### Values of surface energy and mean nearest-neighbour distance for films with (010) faces

For 9 films with (010) faces, the table gives the surface energy and mean nearest-neighbour distance, all calculated in LAMMPS at the MEAM level.

| crystal | crystal structure | film | surface energy (J/m²) | mean nearest-neighbour distance (Å) |
|---|---|---|---|---|
| Fe5Ni(010) | Cmmm | 6.0 Å | 2.3 | 2.4531 |
| Fe5Co(010) | Cmmm | 8.0 Å | 2.3 | 2.4380 |
| FeCo(010) | Cmmm | 4.0 Å | 2.2 | 2.3687 |
| MnFe3(010) | Cmmm | 6.0 Å | 2.1 | 2.4699 |
| FeNi(010) | Cmmm | 5.4 Å | 2.1 | 2.4766 |
| MnFeCo2(010) | Imm2 | 4.0 Å | 2.0 | 2.4007 |
| Ni2Pd(010) | Immm | 3.5 Å | 1.8 | 2.4889 |
| Cu2Pt(010) | Immm | 9.2 Å | 1.7 | 2.5450 |
| MgAl5(010) | C2/m | 7.3 Å | 0.8 | 2.7780 |

There is a general tendency here: the surface energy is mostly lower where the mean nearest-neighbour distance is larger. Not every pair fits. The mean nearest-neighbour distance of Fe5Ni(010) is larger than that of MnFeCo2(010) (2.4531 Å against 2.4007 Å), and still the surface energy of Fe5Ni(010) is higher (2.3 J/m² against 2.0 J/m²). At 2.7780 Å, the mean nearest-neighbour distance of MgAl5(010) is the largest mean nearest-neighbour distance here. The smallest mean nearest-neighbour distance is that of FeCo(010), at 2.3687 Å.